Calculated values of the outward shift of the neighbours, gap between filled and empty levels, defect formation energy and maximum shift of a host atom are given below for 7 point defects in crystals that contain tellurium. They were obtained with r2SCAN, using VASP.

| crystal | crystal structure | defect | mean outward shift of neighbours (Å) | gap between filled and empty levels (eV) | defect formation energy (eV) | max. shift of a host atom (Å) |
|---|---|---|---|---|---|---|
| Zn3Te2Se | P3m1 | Te-on-Se antisite, cell of 24 atoms | 0.117 | 1.303 | 0.4 | 0.16 |
| MgZn2Te3 | Imm2 | Te vacancy (next to 2 Mg and 2 Zn), cell of 29 atoms | -0.306 | 2.041 | 3.5 | 1.00 |
| MgCdTe2 | P-4m2 | Cd-on-Mg antisite, cell of 32 atoms | 0.042 | 1.910 | 1.0 | 0.04 |
| PbBi2Te4 | – | Bi vacancy, sheet, cell of 27 atoms | 0.203 | 0.000 | 2.2 | 0.95 |
| Cu3TeS3Cl | R3m | Cu vacancy, cell of 31 atoms | 0.015 | 0.000 | 0.7 | 0.12 |
| Mg2ZnCd2Te5 | Cm | Zn-on-Cd antisite (site 1 of 2), cell of 30 atoms | -0.153 | 1.871 | 0.1 | 0.16 |
| Mg2TeSe | Pmn2_1 | Se-on-Te antisite, cell of 32 atoms | -0.169 | 2.607 | -0.8 | 0.18 |

The gap between filled and empty levels tends to be smaller where the outward shift of the neighbours is larger. Comparison of the Te-on-Se antisite in Zn3Te2Se with the Cu vacancy in Cu3TeS3Cl shows a departure from this pattern. The outward shift of the neighbours of the Te-on-Se antisite in Zn3Te2Se is larger (0.117 Å compared with 0.015 Å), whereas its gap between filled and empty levels is larger (1.303 eV compared with 0.000 eV). The mean gap between filled and empty levels is 2.107 eV among the 4 crystals that contain magnesium and 0.434 eV among the remaining ones. All defects are taken to be neutral. Their energies are given for atoms exchanged with the pure elements.